# Table of volume per atom, formation energy and density for crystals that contain cobalt

Calculations with PBE in VASP gave volume per atom, formation energy and density for 12 crystals that contain cobalt. The table collects the results. Mean atomic masses come from the chemical formula alone.

| crystal | volume per atom (Å³) | mean atomic mass (u) | formation energy (eV/atom) | density (g/cm³) |
|---|---|---|---|---|
| VCo2 (CdI2 type) | 11.487 | 56.3 | 0.0566 | 8.134 |
| Co4RuSi10 (R-3m) | 13.270 | 41.2 | -0.4265 | 5.153 |
| Hf2CoPt2Si4 (Imm2) | 17.132 | 102.0 | -0.4691 | 9.891 |
| CoSnH3 (Cmcm) | 11.075 | 36.1 | 0.1973 | 5.418 |
| Fe3CoNi2Sn6 (Cmmm) | 17.749 | 88.0 | -0.0979 | 8.234 |
| CoPtRuSi6 (Cmcm) | 14.723 | 58.2 | -0.4025 | 6.562 |
| V2CoNiSi8 (R3m) | 14.096 | 37.0 | -0.2603 | 4.361 |
| In6CoCu2Au3 (P2/m) | 21.110 | 122.2 | -0.0528 | 9.609 |
| Na2MnCoO4 (P-3m1) | 10.329 | 28.0 | -1.4595 | 4.498 |
| Co2Mo (P6_3/mmc) | 11.942 | 71.3 | 0.0183 | 9.910 |
| MgCo3C (Pm-3m) | 10.727 | 42.6 | -0.1005 | 6.598 |
| Al3CoNiPt (P4mm) | 12.812 | 65.6 | -0.7210 | 8.503 |

The density ranges from 4.361 g/cm³ for V2CoNiSi8 to 9.910 g/cm³ for Co2Mo. In most pairs of crystals, the one with the higher mean atomic mass also has the higher density. The tendency fails for In6CoCu2Au3 and Co2Mo. The mean atomic mass is 122.2 u for In6CoCu2Au3 and 71.3 u for Co2Mo. The density is 9.609 g/cm³ for In6CoCu2Au3 and 9.910 g/cm³ for Co2Mo, so that of In6CoCu2Au3 is lower. In6CoCu2Au3 is less dense than Co2Mo despite its heavier atoms. The reason is the volume per atom. It is 21.110 Å³ for In6CoCu2Au3 and 11.942 Å³ for Co2Mo. Density equals the mean atomic mass divided by this volume.